Table of density of states near the Fermi level, Fermi velocity and net spin moment per atom for a set of crystals of two elements

This table brings together the density of states near the Fermi level, Fermi velocity and net spin moment per atom of 9 crystals of two elements. The numbers come from calculations with LDA in SIESTA. Structural relaxation was done in a separate step with PBE, ahead of these calculations.

<table>
<tr><th>crystal</th><th>structure</th><th>DOS within 0.2 eV of the Fermi level (states/eV per atom)</th><th>mean Fermi velocity (×10⁵ m/s)</th><th>net moment per atom (μB)</th></tr>
<tr><td>NiPd</td><td>P-3m1</td><td>2.052</td><td>1.91</td><td>0.5</td></tr>
<tr><td>Ni2Cu</td><td>CdI2 type</td><td>1.429</td><td>2.34</td><td>0.3</td></tr>
<tr><td>AlCo</td><td>R-3m</td><td>0.918</td><td>2.56</td><td>0.6</td></tr>
<tr><td>FeNi3</td><td>Cu3Au type</td><td>0.784</td><td>2.83</td><td>1.2</td></tr>
<tr><td>CoRu</td><td>Cmmm</td><td>1.791</td><td>2.96</td><td>1.1</td></tr>
<tr><td>FeAu3</td><td>C2/m</td><td>0.786</td><td>3.53</td><td>0.8</td></tr>
<tr><td>FePd</td><td>R-3m</td><td>0.962</td><td>3.57</td><td>1.6</td></tr>
<tr><td>MnB2</td><td>P6/mmm</td><td>0.339</td><td>4.63</td><td>0.6</td></tr>
<tr><td>FePt</td><td>P4/mmm</td><td>0.694</td><td>4.90</td><td>1.6</td></tr>
</table>

- The density of states near the Fermi level spans from 0.339 states/eV per atom for MnB2 up to 2.052 states/eV per atom for NiPd.
- There is a general tendency for a higher density of states near the Fermi level to come with a lower Fermi velocity, with some exceptions.
- An exception to this trend shows up with FePd and FeNi3. Although FePd has the higher density of states near the Fermi level of the two (0.962 states/eV per atom against 0.784 states/eV per atom), its Fermi velocity is higher, at 3.57 ×10⁵ m/s against 2.83 ×10⁵ m/s.
- The 3 crystals that contain nickel have a mean density of states near the Fermi level of 1.422 states/eV per atom, compared with 0.915 states/eV per atom for the rest.